Table of mean nearest-neighbour distance, density and formation energy for crystals that contain copper

For 9 crystals that contain copper I calculated the mean nearest-neighbour distance, density and formation energy with MACE-MPA-0, using MACE 0.3.16. The results are in the table below.

| crystal | structure | mean nearest-neighbour distance (Å) | density (g/cm³) | formation energy (eV/atom) |
|---|---|---|---|---|
| CuAg | R-3m | 2.75 | 9.336 | 0.1289 |
| Zn2CuAuSi2 | F222 | 2.52 | 7.885 | 0.0979 |
| NiCu4Sn | C2 | 2.59 | 8.960 | 0.0062 |
| AlCo2Cu | P-6m2 | 2.49 | 7.370 | -0.0240 |
| CoNi3Cu2Sn2 | Pm | 2.59 | 9.367 | -0.0580 |
| Cu8SeSO2 | F-43m | 1.92 | 5.250 | -0.2202 |
| TlCuS2 | P-4m2 | 2.40 | 6.011 | -0.2246 |
| CrCuS2 | R-3m | 2.22 | 4.000 | -0.4743 |
| Mg2ZnCuO4 | Amm2 | 1.96 | 3.935 | -1.8665 |

Of all entries, CuAg has the highest formation energy, at 0.1289 eV/atom, and Mg2ZnCuO4 has the lowest, at -1.8665 eV/atom. Where the mean nearest-neighbour distance is larger, the formation energy is usually higher too. One case against the trend: for CrCuS2 the mean nearest-neighbour distance is 2.22 Å and the formation energy is -0.4743 eV/atom, for Cu8SeSO2 the mean nearest-neighbour distance is 1.92 Å and the formation energy is -0.2202 eV/atom. The larger mean nearest-neighbour distance here comes with the lower formation energy.